### Results for crystals with the Heusler structure: minimum optical phonon frequency, elastic constant C44 and lattice parameter a

Listed here are minimum optical phonon frequency, elastic constant C44 and lattice parameter a for 11 crystals with the Heusler structure. The values were obtained from calculations with MACE-MPA-0 in MACE 0.3.16.

| crystal | min. optical phonon at Γ (cm⁻¹) | C44 (GPa) | a (Å) |
|---|---|---|---|
| VCd2Rh | 107 | 85 | 6.54 |
| LiZn2Ru | 141 | 61 | 6.05 |
| Al2CoRu | 220 | 134 | 5.87 |
| TiTaMo2 | 154 | 24 | 6.42 |
| CoAu2Sn | 75 | 17 | 6.56 |
| Ba2NdIn | 32 | 19 | 8.61 |
| CuAu2Sn | 71 | 4 | 6.63 |
| Mg2CdAu | 60 | 40 | 6.75 |
| FeNi2Pt | 135 | 107 | 5.88 |
| ZrCu2Ag | 125 | 71 | 6.36 |
| AgAuPb2 | 44 | 8 | 7.33 |

In general, the minimum optical phonon frequency is lower where the lattice parameter a is larger. An exception is seen for TiTaMo2 and FeNi2Pt: TiTaMo2 has the larger lattice parameter a of the two (6.42 Å against 5.88 Å), yet its minimum optical phonon frequency is higher (154 cm⁻¹ against 135 cm⁻¹). The crystals Al2CoRu and FeNi2Pt have nearly the same lattice parameter a (5.87 Å and 5.88 Å) but clearly different values of minimum optical phonon frequency (220 cm⁻¹ and 135 cm⁻¹). The lattice parameter a ranges from 5.87 Å for Al2CoRu to 8.61 Å for Ba2NdIn.